Crystals that contain boron and their Fermi velocity and density of states near the Fermi level

For 10 crystals that contain boron, the table gives Fermi velocity and density of states near the Fermi level. The values come from PBE calculations run in CP2K 2026.2. Before these calculations, all structures had been relaxed with PBEsol. Only the mean atomic mass is not calculated. It is fixed by the formula.

| crystal | mean Fermi velocity (×10⁵ m/s) | DOS within 0.2 eV of the Fermi level (states/eV per atom) | mean atomic mass (u) |
|---|---|---|---|
| VB2 (P6/mmm) | 5.1 | 0.391 | 24.19 |
| CoNiB2 (Amm2) | 3.3 | 0.512 | 34.81 |
| NbB2 (P6/mmm) | 8.3 | 0.337 | 38.18 |
| MoB2 (P6/mmm) | 6.6 | 0.485 | 39.19 |
| NbSi2B (R3m) | 5.4 | 0.405 | 39.97 |
| NbMnB2 (Amm2) | 3.1 | 0.499 | 42.37 |
| TaSiB2 (R-3m) | 5.6 | 0.507 | 57.66 |
| NbGe2B (R3m) | 6.6 | 0.326 | 62.24 |
| TaB2 (P6/mmm) | 8.7 | 0.332 | 67.52 |
| Hf2BC (R-3m) | 5.9 | 0.387 | 94.95 |

On the whole, Fermi velocity runs against density of states near the Fermi level: where the density of states near the Fermi level is higher, the Fermi velocity tends to be lower. MoB2 and VB2 go against this: MoB2 has the higher density of states near the Fermi level of the two (0.485 states/eV per atom against 0.391 states/eV per atom), yet its Fermi velocity is higher, 6.6 ×10⁵ m/s against 5.1 ×10⁵ m/s. Close in density of states near the Fermi level, at 0.512 states/eV per atom and 0.507 states/eV per atom, the crystals CoNiB2 and TaSiB2 are far apart in Fermi velocity, at 3.3 ×10⁵ m/s and 5.6 ×10⁵ m/s.